### Minimum optical phonon frequency, refractive index and band gap in crystals of three elements, calculated values

Calculated data: minimum optical phonon frequency, refractive index and band gap of 14 crystals of three elements. Method: AM05. Program: VASP. Mean atomic mass does not depend on the calculations. The formula fixes it.

```
crystal,structure,min. optical phonon at Γ (cm⁻¹),long-wavelength refractive index,mean atomic mass (u),band gap (eV)
TiSiO4,F-43m,22,1.6,23.32,4.05
K2MgH4,I4/mmm,108,1.8,15.22,3.36
LiAgF2,P6_3/mmc,21,1.9,38.20,1.68
Sr2SiO4,I4/mmm,144,2.0,38.19,4.21
SrSiO3,cubic perovskite,243,2.0,32.74,2.90
HfGeO4,I-4m2,146,2.0,52.52,2.98
Be4S3O,P-43m,239,2.3,18.53,2.40
Rb2PdC2,P-3m1,36,2.3,60.28,1.53
Be4Se3O,P-43m,145,2.5,36.12,1.51
Mg3ZnTe4,P-43m,53,2.5,81.09,1.89
AlAgS2,P3m1,41,2.8,49.74,1.84
B3PN2,I-4m2,348,2.8,15.24,1.09
HfPdGe,half-Heusler,172,4.3,119.18,0.61
TiPdGe,half-Heusler,207,4.6,75.64,0.71
```

A larger band gap mostly goes with a lower refractive index in this table. An example that breaks the trend is Be4S3O, whose band gap of 2.40 eV is larger than the 1.68 eV of LiAgF2, but whose refractive index of 2.3 is higher than the 1.9 of LiAgF2.

Sr2SiO4 and K2MgH4 do not follow the trend either. The band gap of Sr2SiO4 (4.21 eV) is larger than that of K2MgH4 (3.36 eV), but the refractive index of Sr2SiO4 (2.0) is higher than the refractive index of K2MgH4 (1.8). Mean refractive index: 3.7 for the 3 crystals that contain palladium, 2.2 for the rest.

AM05 usually gives band gaps below the measured values.